For 6 crystals of space group P3m1 that contain oxygen, the band gaps were calculated with PBE in FLEUR. The values are given below. The calculations used structures previously relaxed with PBEsol. Unlike the other columns, the mean atomic mass is fixed by the formula.

| crystal | band gap (eV) | mean atomic mass (u) |
|---|---|---|
| YAgTeO | 0.00 | 85.1 |
| LuYO3 | 4.28 | 62.4 |
| SrSnCO | 0.43 | 58.6 |
| LuAlO3 | 2.80 | 50.0 |
| NbVCO | 0.00 | 43.0 |
| MgZn3O4 | 1.24 | 35.6 |

Sorting by the mean atomic mass gives no clear ordering of the band gap.

Whether each of these crystals can actually be made is not established by such calculations, and some are known only on paper.